The table below lists the lattice parameter a, formation energy and density of 11 crystals of space group Aem2. All values were calculated with r2SCAN in GPAW.

| crystal | a (Å) | formation energy (eV/atom) | density (g/cm³) |
|---|---|---|---|
| In2CdS4 | 8.09 | −0.781 | 4.28 |
| Cu2ZnSnS4 | 7.69 | −0.512 | 4.54 |
| GaCuSiSe4 | 7.95 | −0.503 | 4.83 |
| Al2CuAgTe4 | 8.71 | −0.393 | 5.24 |
| ZnIn2Se4 | 8.12 | −0.749 | 5.31 |
| GaInAs2 | 8.35 | −0.416 | 5.45 |
| CdGeAs2 | 8.41 | −0.122 | 5.47 |
| CdCu2SnTeSe3 | 8.44 | −0.398 | 5.79 |
| GaCuHg2S4 | 8.10 | −0.481 | 6.19 |
| Mo2Si3Ge | 9.15 | −0.359 | 6.99 |
| W2Si3Ge | 9.18 | −0.180 | 10.46 |

The highest density in the table was found for W2Si3Ge, at 10.46 g/cm³, while the lowest density was that of In2CdS4, at 4.28 g/cm³. When the crystals were compared, those with a higher density mostly also had a larger lattice parameter a. An exception to this was GaCuHg2S4: its density (6.19 g/cm³) was higher than that of Al2CuAgTe4 (5.24 g/cm³), but its lattice parameter a (8.10 Å) was smaller than that of Al2CuAgTe4 (8.71 Å). Splitting the table into the 3 crystals that contain germanium and the rest gave a mean density of 7.64 g/cm³ for the first group and 5.20 g/cm³ for the second.